### Bulk modulus, Poisson's ratio, volume per atom and longitudinal speed of sound of crystals of space group P6_3mc

The table lists bulk modulus, Poisson's ratio, volume per atom and longitudinal speed of sound for 13 crystals of space group P6_3mc, calculated with PET-OMAD-S in UPET 0.3.1.

```
crystal	bulk modulus (GPa)	Poisson's ratio	volume per atom (Å³)	longitudinal speed of sound (km/s)
Na2LiSb	19	0.360	25.761	3.10
KSnBi	20	0.264	37.623	2.52
KSnSb	22	0.259	35.571	2.99
KSnAs	27	0.258	30.765	3.35
KSnP	30	0.256	28.727	3.82
NaSnP	30	0.254	24.997	3.77
HgCdTe2	39	0.379	34.445	2.76
Mg2Pt3O8	135	0.311	11.328	4.98
ZrSiC2	158	0.343	13.239	7.23
NbGaC2	160	0.340	13.341	6.38
TaGaC2	165	0.339	13.369	5.35
TiSiC2	181	0.309	11.636	8.93
WSiC2	225	0.346	11.505	6.21
```

The volume per atom and the longitudinal speed of sound tend to move in opposite directions: a larger volume per atom mostly comes with a lower longitudinal speed of sound. ZrSiC2 does not fit this trend. Its volume per atom is larger than that of Mg2Pt3O8 (13.239 Å³ against 11.328 Å³), yet its longitudinal speed of sound is higher (7.23 km/s against 4.98 km/s).